## Comparison of germanium-doped crystals by maximum gap near the Fermi level and distance to the site's neighbours

The maximum gap near the Fermi level and distance to the site's neighbours of 17 germanium-doped crystals follow, all computed in Quantum ESPRESSO 7.5 with PBEsol.

| crystal | crystal structure | defect | max. gap near the Fermi level (eV) | mean distance to neighbours (Å) |
|---|---|---|---|---|
| AlPO4 | I-4 | Ge-doped, cell of 30 atoms | 5.29 | 1.740 |
| SiO2 | Fddd | Ge-doped, cell of 36 atoms | 5.24 | 1.730 |
| Y2Si2O7 | C2/m | Ge-doped, cell of 33 atoms | 4.71 | 1.746 |
| ScNbSi2O8 | I-4m2 | Ge-doped, cell of 36 atoms | 2.96 | 1.731 |
| GaPbBO4 | Pnma | Ge-doped, cell of 28 atoms | 2.54 | 1.920 |
| Zn2SiO4 | I-42d | Ge-doped, cell of 28 atoms | 2.51 | 1.765 |
| Ga3InO6 | R3 | Ge-doped, cell of 40 atoms | 1.89 | 1.965 |
| Si3N4 | P31c | Ge-doped, cell of 28 atoms | 1.41 | 2.168 |
| Si3Sn3N8 | Pm | Ge-doped, cell of 28 atoms | 1.37 | 1.887 |
| AlCuO2 | R-3m | Ge-doped, cell of 28 atoms | 1.32 | 1.934 |
| AlGaB4N6 | Pm | Ge-doped, cell of 24 atoms | 1.20 | 1.871 |
| Ga6AsP5 | P3m1 | Ge-doped, cell of 36 atoms | 0.95 | 2.402 |
| B5As2P3 | Imm2 | Ge-doped, cell of 30 atoms | 0.94 | 2.068 |
| B3As2P | Imm2 | Ge-doped, cell of 30 atoms | 0.89 | 2.071 |
| BaCd2P2 | P-3m1 | Ge-doped, cell of 30 atoms | 0.41 | 2.691 |
| Al3Ga2InN6 | P3m1 | Ge-doped, cell of 36 atoms | 0.39 | 1.898 |
| YScAlN3 | P3m1 | Ge-doped, cell of 24 atoms | 0.22 | 2.130 |

The distance to the site's neighbours ranges from 1.730 Å for Ge-doped SiO2 to 2.691 Å for Ge-doped BaCd2P2. Crystals with a larger distance to the site's neighbours tend to have a smaller maximum gap near the Fermi level. Exceptions exist, among them Ge-doped Si3N4 and Ge-doped Al3Ga2InN6. The distance to the site's neighbours of Ge-doped Si3N4 is larger (2.168 Å versus 1.898 Å), while its maximum gap near the Fermi level is larger (1.41 eV versus 0.39 eV). The maximum gap near the Fermi level of Ge-doped AlPO4, 5.29 eV, differs clearly from that of Ge-doped Zn2SiO4, 2.51 eV, although their distances to the site's neighbours are close (1.740 Å and 1.765 Å). Of the crystals listed, 8 contain oxygen. Their mean distance to the site's neighbours is 1.816 Å, that of the others 2.132 Å.